**Computed elastic constant C44, formation energy and Debye temperature for crystals of space group I-42m**

These are calculated values, not measured ones: elastic constant C44, formation energy and Debye temperature for 11 crystals of space group I-42m, computed with PET-OMat-S using UPET. The mean atomic mass column needs no calculation, since it is fixed by the formula.

```
crystal	C44 (GPa)	formation energy (eV/atom)	elastic Debye temperature (K)	mean atomic mass (u)
NaZn2AlTe4	16	-0.542	174.70	86
HfCoCu2Se4	17	-0.435	176.01	85
GaCu2AgSe4	17	-0.276	179.26	78
Mg2AlCuTe4	22	-0.592	209.46	81
Zn2AlAgTe4	25	-0.420	198.75	97
Cu2HgGeTe4	26	-0.125	183.11	114
Zn2AlAuTe4	27	-0.389	193.14	108
MgCu2SiSe4	34	-0.531	274.03	62
BeAl2SiAs4	59	-0.324	418.30	49
BeAl2SiP4	72	-0.486	606.37	27
BeAl2SiN4	191	-1.330	1032.89	18
```

There is a tendency for the Debye temperature to be higher where the elastic constant C44 is higher. An exception to this is Cu2HgGeTe4 compared with Mg2AlCuTe4. Its elastic constant C44 is higher (26 GPa against 22 GPa), and still its Debye temperature (183.11 K) is lower than that of Mg2AlCuTe4 (209.46 K). Of all entries, BeAl2SiN4 has the highest Debye temperature (1032.89 K), while the Debye temperature of NaZn2AlTe4 is lowest (174.70 K). For the 3 crystals that contain beryllium, the mean Debye temperature comes to 685.85 K, compared with 198.56 K for all other entries. These results do not establish that all the crystals can be made, and some of them have only been described on paper.